# Calculated mean nearest-neighbour distance, effective hole mass, band gap and transverse speed of sound of crystals of space group P2_1/c

This table covers 8 crystals of space group P2_1/c. For each, it gives the mean nearest-neighbour distance, effective hole mass, band gap and transverse speed of sound. We calculated them with PBEsol in the unnamed plane-wave code.

| crystal | mean nearest-neighbour distance (Å) | hole mass (mₑ) | band gap (eV) | transverse speed of sound (km/s) |
|---|---|---|---|---|
| SrMgO4 | 1.7297 | 2.541 | 2.701 | 3.4 |
| CaBeO4 | 1.6626 | 2.394 | 2.271 | 4.1 |
| SrSnS2 | 2.7009 | 0.220 | 1.052 | 2.1 |
| RuOsP4 | 2.2730 | 0.377 | 0.664 | 4.4 |
| IrSnSe | 2.5141 | 0.321 | 0.521 | 2.7 |
| BeCuN | 1.7320 | 1.273 | 0.439 | 3.1 |
| HgP4 | 2.2456 | 0.243 | 0.433 | 2.0 |
| NaSb | 3.0343 | 0.586 | 0.375 | 1.4 |

The transverse speed of sound tends to follow the band gap. When the band gap is larger, the transverse speed of sound is mostly higher. An exception is SrMgO4. Its band gap of 2.701 eV is larger than the 0.664 eV of RuOsP4. Its transverse speed of sound of 3.4 km/s is lower than the 4.4 km/s of RuOsP4.

This is not the only exception. For SrSnS2 and BeCuN, the band gap is 1.052 eV and 0.439 eV, so SrSnS2 has the larger band gap. The transverse speed of sound is 2.1 km/s for SrSnS2 and 3.1 km/s for BeCuN, so the transverse speed of sound of SrSnS2 is lower. The lowest transverse speed of sound belongs to NaSb (1.4 km/s). The highest belongs to RuOsP4 (4.4 km/s).